**Calculated maximum gap near the Fermi level, maximum atomic spin moment and distance to the site's neighbours for point defects in crystals that contain selenium**

The table below lists maximum gap near the Fermi level, maximum atomic spin moment and distance to the site's neighbours for 10 point defects in crystals that contain selenium. All values were calculated with PBEsol in GPAW.

| crystal | crystal structure | defect | max. gap near the Fermi level (eV) | max. spin moment of an atom (μB) | mean distance to neighbours (Å) |
|---|---|---|---|---|---|
| LiGaSeS | Pmn2_1 | 12.5% As | 0.252 | 0.3 | 2.48 |
| TiSeS | – | 14.3% Fe, sheet | 0.323 | 1.4 | 2.36 |
| Mo2TeSeS2 | – | 12.5% Fe, sheet | 0.375 | 1.2 | 2.37 |
| W2MoSe2S4 | – | 25% Fe, sheet | 0.504 | 1.7 | 2.32 |
| NbCu3Se4 | P-43m | Mo-doped, cell of 32 atoms | 0.966 | 0.5 | 2.41 |
| Al4Te2SeS | – | As-doped, sheet, cell of 32 atoms | 1.163 | 0.2 | 2.47 |
| W2MoSe3S3 | – | Br-doped, sheet, cell of 27 atoms | 1.304 | 0.3 | 2.66 |
| Al2SeS | – | 7.14% Cd, sheet | 1.442 | 0.1 | 2.56 |
| LiGaSe2 | Pna2_1 | I-doped, cell of 32 atoms | 1.821 | 0.2 | 2.80 |
| K2CdSe2O6 | R-3m | Al-doped, cell of 44 atoms | 3.501 | 0.2 | 1.70 |

Maximum gap near the Fermi level and maximum atomic spin moment mostly move in opposite directions. Where the maximum gap near the Fermi level is larger, the maximum atomic spin moment is usually smaller. W2MoSe2S4 with 25% Fe is one case that doesn't fit. Its maximum gap near the Fermi level of 0.504 eV is larger than the 0.252 eV of LiGaSeS with 12.5% As. Its maximum atomic spin moment of 1.7 μB is larger than the 0.3 μB of LiGaSeS with 12.5% As. Another exception is Al-doped K2CdSe2O6 compared with Al2SeS with 7.14% Cd. Al-doped K2CdSe2O6 has the larger maximum gap near the Fermi level, at 3.501 eV against 1.442 eV. Its maximum atomic spin moment is nonetheless larger, at 0.2 μB against 0.1 μB for Al2SeS with 7.14% Cd.